Crystals of space group P3m1: minimum optical phonon frequency, maximum zone-centre phonon frequency without LO shift, Drude plasma energy and mean nearest-neighbour distance

This table holds minimum optical phonon frequency, maximum zone-centre phonon frequency without LO shift, Drude plasma energy and mean nearest-neighbour distance for 14 crystals of space group P3m1, each obtained from PBEsol calculations run in GPAW 26.7.0.

```
crystal  min. optical phonon at Γ (cm⁻¹)  max. phonon at Γ, no LO shift (cm⁻¹)  Drude plasma energy (eV)  mean nearest-neighbour distance (Å)
HfMoCO                             139.2                                 687.4                      2.46                                2.211
TaNbC                              148.9                                 652.6                      3.00                                2.178
AlNiRu                             121.3                                 374.6                      3.39                                2.505
HfMoCN                             144.6                                 719.6                      3.52                                2.199
TiAl2Rh                             93.2                                 343.5                      3.70                                2.627
TaWSiC                             134.5                                 653.1                      4.08                                2.299
NbSiC2                             143.7                                 711.9                      4.12                                1.964
TiTaMo                             165.6                                 217.7                      5.03                                2.713
AlNiCu                             111.2                                 347.2                      5.89                                2.462
Al3CuAg                             94.3                                 336.3                      6.02                                2.506
Al2CuRh                             90.7                                 370.6                      6.28                                2.511
Al2CuAg                             74.5                                 335.0                      6.82                                2.628
Al2CuAu                             72.5                                 339.6                      6.83                                2.606
TaNbMo                             141.9                                 212.7                      7.56                                2.754
```

Where the maximum zone-centre phonon frequency without LO shift is higher, the Drude plasma energy is usually lower. The trend breaks for NbSiC2 and AlNiRu. Although the maximum zone-centre phonon frequency without LO shift of NbSiC2 is higher, at 711.9 cm⁻¹ against 374.6 cm⁻¹, its Drude plasma energy of 4.12 eV is higher than the 3.39 eV of AlNiRu.